**Minimum direct gaps in a set of crystals that contain arsenic**

The table below lists the minimum direct gaps of 10 crystals that contain arsenic, calculated with HSE06@PBE in GPAW 26.7.0. All calculations used structures that had previously been relaxed with PBE. Mean atomic masses are also listed. They follow from the formula of each crystal rather than from the calculations.

\begin{tabular}{lrrr}
\hline
crystal & structure & minimum direct gap (eV) & mean atomic mass (u) \\
\hline
Ta2NbAsO10 & Amm2 & 5.1 & 49 \\
Al2GaAsN2 & P2\_1 & 2.9 & 38 \\
Al3Ga3AsP5 & P1 & 2.3 & 43 \\
Al4AsP3 & Amm2 & 2.2 & 34 \\
Li2Pd4BiAsO8 & P4mm & 2.1 & 53 \\
Li3As & P6/mmm & 1.8 & 24 \\
Al4SbAs3 & Cm & 1.6 & 57 \\
GaInAsP & Pmc2\_1 & 1.0 & 73 \\
In5AsP4 & Imm2 & 0.8 & 77 \\
SbAs3Te5Se & Cm & 0.6 & 106 \\
\hline
\end{tabular}

The data suggest an inverse link between minimum direct gap and mean atomic mass, in the sense that a lower mean atomic mass is mostly found together with a larger minimum direct gap. The trend does not hold for all pairs. The minimum direct gap of Ta2NbAsO10 is larger than that of Li3As (5.1 eV against 1.8 eV), but its mean atomic mass is higher (49 u against 24 u). The crystals Ta2NbAsO10 and SbAs3Te5Se mark the two ends of the range in minimum direct gap, with 5.1 eV and 0.6 eV, respectively.